## Drude plasma energy and shear modulus for a set of crystals of space group I4/mmm that contain nitrogen

Here 11 crystals of space group I4/mmm that contain nitrogen are compared by their Drude plasma energy and shear modulus, each value calculated with PBEsol as implemented in VASP.

<table>
<tr><th>crystal</th><th>Drude plasma energy (eV)</th><th>shear modulus (GPa)</th></tr>
<tr><td>Ti3C2N</td><td>5.24</td><td>206.9</td></tr>
<tr><td>Zr3C2N</td><td>5.26</td><td>182.7</td></tr>
<tr><td>Hf3C2N</td><td>5.69</td><td>208.3</td></tr>
<tr><td>Ti2VCN2</td><td>5.74</td><td>202.6</td></tr>
<tr><td>Zr2VN3</td><td>5.98</td><td>141.7</td></tr>
<tr><td>Ti2NbCN2</td><td>6.47</td><td>205.4</td></tr>
<tr><td>ZrTi2N3</td><td>6.61</td><td>175.6</td></tr>
<tr><td>HfNb2N3</td><td>8.35</td><td>134.5</td></tr>
<tr><td>HfNb2CN2</td><td>8.39</td><td>167.3</td></tr>
<tr><td>Nb3CN2</td><td>8.75</td><td>173.5</td></tr>
<tr><td>TiNb2N3</td><td>8.96</td><td>171.4</td></tr>
</table>

Of all entries, TiNb2N3 shows the highest Drude plasma energy (8.96 eV), while Ti3C2N shows the lowest (5.24 eV). If the rows are compared pairwise, the one with the higher Drude plasma energy usually has the lower shear modulus. Compare Nb3CN2 with Zr2VN3. With 8.75 eV against 5.98 eV, Nb3CN2 has the higher Drude plasma energy, and still its shear modulus is higher: 173.5 GPa against 141.7 GPa. For HfNb2N3 the Drude plasma energy is 8.35 eV, for HfNb2CN2 it is 8.39 eV, nearly equal. Their shear modulus, however, is 134.5 GPa and 167.3 GPa respectively. Splitting the table helps. For the 5 crystals that contain niobium, the mean Drude plasma energy is 8.18 eV, and for the remaining ones it is 5.75 eV.